## Results for crystals that contain lithium: density of states near the Fermi level, elastic constant C44 and volume per atom

This table contains calculated values of density of states near the Fermi level, elastic constant C44 and volume per atom for 12 crystals that contain lithium. The calculations used PBEsol and were carried out in VASP.

| crystal | structure | DOS within 0.2 eV of the Fermi level (states/eV per atom) | C44 (GPa) | volume per atom (Å³) |
|---|---|---|---|---|
| LiAlSi | P4/nmm | 0.173 | 21 | 17.45 |
| LiMgAuSn | F-43m | 0.175 | 44 | 17.96 |
| LiGa | Fd-3m | 0.181 | 51 | 14.55 |
| Li2GaIr | F-43m | 0.289 | 74 | 12.95 |
| Li2InAg | Heusler | 0.299 | 43 | 16.31 |
| LiInPt2 | P4/mmm | 0.305 | 77 | 15.25 |
| Li2GaPt | F-43m | 0.335 | 67 | 13.40 |
| LiIn2Rh | Heusler | 0.366 | 73 | 16.59 |
| Li2InNi | F-43m | 0.461 | 49 | 14.34 |
| LiFePt2 | P4/mmm | 0.758 | 78 | 13.24 |
| LiLa2Rh2 | P4/mbm | 0.762 | 15 | 22.12 |
| LiSc | CsCl type | 1.447 | 31 | 20.54 |

The largest value of elastic constant C44 is found for LiFePt2, the smallest for LiLa2Rh2. The two values are 78 GPa and 15 GPa. In general, where the volume per atom is larger, the elastic constant C44 is lower.

Compare LiInPt2 (volume per atom 15.25 Å³, elastic constant C44 77 GPa) with Li2GaPt (volume per atom 13.40 Å³, elastic constant C44 67 GPa). Here the crystal with the larger volume per atom has the higher elastic constant C44. For the subset of 3 crystals that contain platinum, the average elastic constant C44 is 74 GPa. The complementary subset averages 45 GPa. A close match in volume per atom between Li2InAg and LiIn2Rh (16.31 Å³, 16.59 Å³) is accompanied by a clear difference in elastic constant C44 (43 GPa, 73 GPa).